In this table you will find 14 crystals of two elements. I computed their density of states near the Fermi level, degree of spin polarisation near the Fermi level and maximum atomic spin moment with PW91, running SIESTA. These values rest on structures that had already been relaxed, using PBE rather than the present method.

```
crystal             DOS within 0.2 eV of the Fermi level (states/eV per atom)  degree of spin polarisation (%)  max. spin moment of an atom (μB)
CoAs (Pnma)                                                               0.6                            14.37                               0.3
Al4Co (R-3m)                                                              0.5                            16.55                               0.6
Ni3Pt (Cu3Au type)                                                        1.6                            74.24                               0.7
Ni3Pd (Cmmm)                                                              1.7                            81.04                               0.7
NiPt (R-3m)                                                               1.5                            63.20                               0.8
CoRu (P2/m)                                                               1.5                            10.27                               1.2
Co5Cu3 (P-6m2)                                                            0.8                            60.43                               1.7
Co5Ru3 (P-6m2)                                                            1.1                            45.04                               1.7
Co3Ag (I4/mmm)                                                            1.3                            77.59                               1.8
Co5Pd3 (P-6m2)                                                            1.1                            58.60                               1.8
CoPd (Fd-3m)                                                              1.1                            74.00                               1.9
FeMo2 (Fmmm)                                                              0.7                            10.38                               2.3
Fe4Co3 (R-3m)                                                             1.1                            70.15                               2.6
Fe2Co3 (I4/mmm)                                                           0.7                            57.60                               2.8
```

I can make out no clear relation between maximum atomic spin moment and density of states near the Fermi level in this table. Of the crystals in the table, Fe2Co3 has the largest maximum atomic spin moment (2.8 μB) and CoAs the smallest (0.3 μB). Of the crystals in the table, 3 contain iron. Their mean maximum atomic spin moment is 2.6 μB, against 1.2 μB for the remaining ones.